Results for crystals of space group P6_322 that contain nitrogen: mean nearest-neighbour distance and lattice parameter c

We calculate the mean nearest-neighbour distance and lattice parameter c of 6 crystals of space group P6_322 that contain nitrogen with PBE, using GPAW 26.7.0, and collect the values in the table below. The formula alone fixes the mean atomic mass, so this column is not a calculated result.

| crystal | mean nearest-neighbour distance (Å) | mean atomic mass (u) | c (Å) |
|---|---|---|---|
| Cu3N | 2.00 | 51.16 | 4.498 |
| Co3N | 1.88 | 47.70 | 4.334 |
| Ni3N | 1.88 | 47.52 | 4.298 |
| Mg3N | 2.18 | 21.73 | 5.145 |
| Fe3N | 1.91 | 45.39 | 4.322 |
| Cd3N | 2.39 | 87.81 | 5.716 |

A larger mean nearest-neighbour distance tends to go with a larger lattice parameter c in this table. Counter to this tendency, the lattice parameter c of Fe3N (4.322 Å) is smaller than that of Co3N (4.334 Å), even though the mean nearest-neighbour distance of Fe3N is larger (1.91 Å vs 1.88 Å).